Maximum zone-centre phonon frequency without LO shift, mean nearest-neighbour distance and density of crystals that contain mercury

This table contains 18 crystals that contain mercury. Their maximum zone-centre phonon frequency without LO shift, mean nearest-neighbour distance and density were not taken from experiment but calculated with PET-MAD-S 1.6 in UPET 0.3.1.

```
crystal      structure  max. phonon at Γ, no LO shift (cm⁻¹)  mean nearest-neighbour distance (Å)  density (g/cm³)
Ag2HgSi          F-43m                                 103.0                                2.890             9.93
HgSn2Pb2Te5       P4mm                                 125.3                                3.050             7.69
HgPbTeSe          P3m1                                 143.1                                2.846             6.83
SrHg2As2          R-3m                                 158.0                                2.760             7.45
ScAuHg2        Heusler                                 159.7                                2.958            13.41
SrLa4HgSe8         I-4                                 170.3                                2.975             6.43
ZnCdHgTe3         Imm2                                 173.7                                2.749             6.40
In2HgSe4           I-4                                 213.1                                2.619             6.02
Hg4TeSe2S           Pm                                 239.2                                2.644             7.69
MgCuHg            Imma                                 253.0                                2.701             9.00
Cd3Hg5S8          P3m1                                 290.4                                2.558             6.41
Hg2PCl            P3m1                                 301.1                                2.545             6.83
InHgAsS3            Cc                                 356.4                                2.397             5.31
Cd3HgO4          Pm-3m                                 386.0                                2.371             9.38
BeHg2             Amm2                                 404.0                                2.539            10.76
MgBeHg2Te4        P3m1                                 458.0                                2.679             6.16
ZnBe3Hg2Te6       P3m1                                 481.3                                2.543             6.29
AlHgW2O8          C2/c                                 850.5                                1.885             8.63
```

A tendency is seen for the mean nearest-neighbour distance to be smaller where the maximum zone-centre phonon frequency without LO shift is higher. An exception to this tendency is MgBeHg2Te4: its maximum zone-centre phonon frequency without LO shift is higher than that of Hg2PCl (458.0 cm⁻¹ against 301.1 cm⁻¹), yet its mean nearest-neighbour distance is larger (2.679 Å against 2.545 Å). Among the listed crystals, the maximum zone-centre phonon frequency without LO shift of AlHgW2O8 is highest and that of Ag2HgSi is lowest, with 850.5 cm⁻¹ and 103.0 cm⁻¹ respectively.